# Results for crystals that contain calcium: electronic permittivity, Poisson's ratio, volume per atom and static permittivity

Calculated values of electronic permittivity, Poisson's ratio, volume per atom and static permittivity are given below for 8 crystals that contain calcium. All were obtained with PBEsol in the unnamed code.

| crystal | structure | electronic relative permittivity | Poisson's ratio | volume per atom (Å³) | static relative permittivity |
|---|---|---|---|---|---|
| Ca2MgO3 | P-3m1 | 3.770 | 0.2345 | 12.12 | 15 |
| SrCa2As2 | P-3m1 | 7.484 | 0.2675 | 29.63 | 15 |
| CaAlAsO | P6_3mc | 6.595 | 0.2504 | 18.29 | 13 |
| Ca5Br8Cl2 | P4/n | 3.842 | 0.2878 | 26.51 | 13 |
| CaTeO4 | Cmcm | 3.471 | 0.3140 | 15.15 | 10 |
| CaIn2O4 | spinel | 4.074 | 0.3643 | 14.21 | 10 |
| CaCdSi2O6 | C2/c | 3.292 | 0.3196 | 12.15 | 10 |
| Ca3MgSe4 | Imm2 | 4.758 | 0.3738 | 29.30 | 9 |

A general tendency is seen: as the volume per atom becomes larger, the electronic permittivity mostly becomes higher too. An exception is seen for Ca5Br8Cl2 and CaAlAsO: Ca5Br8Cl2 has the larger volume per atom of the two (26.51 Å³ against 18.29 Å³), yet its electronic permittivity is lower (3.842 against 6.595). Among the 5 crystals that contain oxygen, the volume per atom averages 14.38 Å³, against 28.48 Å³ among the others.